Calculated density, formation energy and mean nearest-neighbour distance of crystals that contain germanium

Using the unnamed code at the PBEsol level, we obtain the density, formation energy and mean nearest-neighbour distance for 13 crystals that contain germanium. The table below summarizes them.

| crystal | density (g/cm³) | formation energy (eV/atom) | mean nearest-neighbour distance (Å) |
|---|---|---|---|
| SiGe4Sn5 (R3m) | 5.3 | 0.078 | 2.5822 |
| CuGeTe2 (P4/mmm) | 7.3 | 0.028 | 2.7953 |
| Pd2Pt2Si3Ge (Pm) | 10.5 | −0.632 | 2.4296 |
| PdGe (NiAs type) | 9.0 | −0.398 | 2.5530 |
| GeC (P6_3mc) | 5.9 | 0.364 | 1.9751 |
| PtIr7SiGe7 (Cm) | 14.1 | −0.413 | 2.4542 |
| InGe2Sb3Te4Se4 (Cm) | 6.1 | −0.109 | 2.7351 |
| SrCuGe3 (I4mm) | 6.3 | −0.390 | 2.6097 |
| ZrSiGe2N4 (I-4) | 4.8 | −0.307 | 1.9366 |
| TaSi5Ge2C4 (P3m1) | 5.3 | 0.190 | 1.9817 |
| InGeB (P6_3/mmc) | 6.1 | 0.421 | 2.4331 |
| Sc4Au4GeSn3 (P-43m) | 9.0 | −0.800 | 2.7372 |
| Pd4SiGe3 (Pm) | 9.0 | −0.536 | 2.4692 |

Crystals with a higher formation energy mostly have a lower density. Compare InGeB with ZrSiGe2N4. The formation energy of InGeB is higher (0.421 eV/atom against −0.307 eV/atom), while its density is higher (6.1 g/cm³ against 4.8 g/cm³). A mean formation energy of −0.522 eV/atom characterizes the 3 crystals that contain palladium, compared with −0.094 eV/atom for the others. InGeB shows the highest formation energy in the table (0.421 eV/atom), while Sc4Au4GeSn3 shows the lowest (−0.800 eV/atom).